The table lists mean nearest-neighbour distance and Poisson's ratio for 13 crystals that contain tellurium. All values were calculated with PBE in the unnamed code.

```
crystal	structure	mean nearest-neighbour distance (Å)	Poisson's ratio
CaTiTeO2	P3m1	2.219	0.3430
Zn5TeSe3S	Imm2	2.477	0.2912
CdHgTeS	P-4m2	2.677	0.3553
Ge4Te2SeS	P2/m	2.842	0.1921
Mg2TeSe	P-6m2	2.855	0.3052
LiYTe2	R3m	2.862	0.3998
CdTe	P3_221	2.893	0.3235
MgTe	rock salt	2.988	0.2279
CdPb2TeSe2	Immm	3.023	0.3221
CdTe	rock salt	3.063	0.3229
CdTe	NiAs type	3.075	0.4232
MgPb4Te2Se3	R3m	3.080	0.2865
TlBiTe2	R-3m	3.252	0.2484
```

There is no clear pattern between the Poisson's ratio and the mean nearest-neighbour distance in this data. Split the table by whether the crystals contain cadmium. The 5 that do average 0.3494 in Poisson's ratio. The rest average 0.2868.